The net spin moment per atom and band gap on the k-point mesh shown below were computed for 6 crystals of space group P4/nmm using r2SCAN in VASP 6.6.1. Structural relaxation had been carried out beforehand with PBE+U, and these structures were used without change. A gap below 0.1 eV counts as zero. The mean atomic mass is not a result of the calculations but follows directly from the chemical formula.

| crystal | net moment per atom (μB) | gap on the k-point mesh (eV) | mean atomic mass (u) |
|---|---|---|---|
| Li2NiOF2 | 0.000 | 2.4 | 21.09 |
| NaLaMnO4 | 0.429 | 0.3 | 40.12 |
| Mn2CdGeO5 | 0.000 | 0.9 | 41.66 |
| Cd2FeSiO5 | 0.454 | 0.0 | 43.19 |
| LiCrPt2O4 | 0.375 | 0.0 | 64.14 |
| FePb2O3F | 0.000 | 1.7 | 76.75 |

A larger net spin moment per atom generally goes along with a smaller band gap on the k-point mesh in this set. An example of an exception is provided by NaLaMnO4 and LiCrPt2O4. The net spin moment per atom is larger for NaLaMnO4 (0.429 μB) than for LiCrPt2O4 (0.375 μB), but the band gap on the k-point mesh is larger for NaLaMnO4, at 0.3 eV against 0.0 eV.